Shown below are 11 crystals that contain ruthenium with their Poisson's ratio, longitudinal speed of sound and formation energy. All values were calculated with PET-OMat-S using UPET.

```
crystal    structure  Poisson's ratio  longitudinal speed of sound (km/s)  formation energy (eV/atom)
Cu3Ru         P4/mmm             0.36                                 5.0                      0.1837
CoRu          P4/mmm             0.25                                 6.1                      0.1785
Co2NiRu        P-6m2             0.28                                 5.8                      0.1205
Co4Ru2WMo       Amm2             0.28                                 6.0                     −0.0720
Al3Cu3Ru4         Cm             0.35                                 5.5                     −0.1503
Nb3Al7Ru2       Fmmm             0.38                                 5.9                     −0.2554
CoPtRuSi6      P-3m1             0.39                                 5.6                     −0.3990
Zr2Ru3N5        R-3m             0.28                                 7.4                     −0.4693
Al7CuRu8      I4/mmm             0.29                                 6.3                     −0.4927
HfCoRuSi2       Cmme             0.31                                 5.7                     −0.7150
Lu2Ru3Si5       Ibam             0.28                                 5.7                     −0.8054
```

The highest formation energy in the table belongs to Cu3Ru (0.1837 eV/atom), the lowest to Lu2Ru3Si5 (−0.8054 eV/atom). In this table, the formation energy and the longitudinal speed of sound show no clear relation to each other. A mean formation energy of −0.6398 eV/atom is found for the 3 crystals that contain silicon, against −0.1196 eV/atom for all other entries.